Calculated densities are given for 19 crystals of two elements. The calculations were done with LDA in Quantum ESPRESSO. The mean atomic mass was not calculated here. It is given by the chemical formula alone.

```
crystal	structure	density (g/cm³)	mean atomic mass (u)
CaAl2	cubic Laves	2.590	31
MgB2	P6/mmm	2.761	15
Li3Cd	Fm-3m	3.346	33
CsBa2	P6_3/mmc	3.362	136
MgTe	R3m	3.902	76
HfO2	P3_221	4.971	70
GaP	WC type	5.017	50
Ge9Sn	R3m	5.502	77
ZrS	rock salt	6.058	62
ScMn2	P6_3/mmc	6.635	52
TaP2	C2/m	8.787	81
MoN	P6_3mc	9.452	55
HfC	P6_3mc	11.511	95
TaMo	CsCl type	14.395	138
AgPt	P4/mmm	16.425	151
NiPt	CsCl type	16.982	127
IrRu	WC type	18.071	147
Pt3Rh	P4/mmm	19.883	172
Pt9Re	P-6m2	21.890	194
```

A tendency is seen between density and mean atomic mass. Where the density is higher, the mean atomic mass is mostly higher too. One exception is MoN compared with CsBa2: MoN has the higher density of the two (9.452 g/cm³ against 3.362 g/cm³), yet its mean atomic mass is lower (55 u against 136 u).

Heavier atoms are found in CsBa2 than in MoN. Even so, CsBa2 is less dense. Density is the mean atomic mass divided by the volume per atom, and the volume per atom of CsBa2 is 67.1 Å³, against 9.7 Å³ for MoN. The larger volume is the reason. Li3Cd and CsBa2 have nearly the same density: 3.346 g/cm³ and 3.362 g/cm³. Their mean atomic mass differs clearly, 33 u against 136 u.